This table covers 10 films with (110) faces. For each crystal it gives electron affinity, ionisation energy and band gap, as calculated with PBEsol+D3 in GPAW. The crystal structures had been relaxed beforehand with PBEsol.

| crystal | crystal structure | film | electron affinity (eV) | ionisation energy (eV) | band gap (eV) |
|---|---|---|---|---|---|
| BP(110) | zinc blende | 9.6 Å | 5.2 | 5.6 | 0.388 |
| BAs(110) | zinc blende | 10.1 Å | 4.7 | 5.0 | 0.391 |
| ZnSnP2(110) | I-42d | 7.9 Å | 4.5 | 5.2 | 0.627 |
| GaN(110) | zinc blende | 7.9 Å | 4.2 | 5.8 | 1.611 |
| GaSb(110) | zinc blende | 17.3 Å | 4.1 | 4.5 | 0.407 |
| InSb(110) | – | 9 Å, Sb at the surface | 3.9 | 4.6 | 0.703 |
| ZnS(110) | zinc blende | 9.5 Å | 3.6 | 6.0 | 2.384 |
| MgSe(110) | zinc blende | 6.3 Å | 3.4 | 6.0 | 2.615 |
| SiC(110) | zinc blende | 9.2 Å, H-capped | 3.0 | 5.0 | 1.966 |
| Na2ZnGeO4(110) | C222_1 | 10.9 Å | 2.8 | 5.5 | 2.679 |

Where the electron affinity is larger, the band gap is usually smaller. The tendency fails for ZnSnP2(110) and GaSb(110). The electron affinity is 4.5 eV for ZnSnP2(110) and 4.1 eV for GaSb(110). The band gap is 0.627 eV for ZnSnP2(110) and 0.407 eV for GaSb(110), so that of ZnSnP2(110) is larger. The band gap is largest for Na2ZnGeO4(110) (2.679 eV). It is smallest for BP(110) (0.388 eV).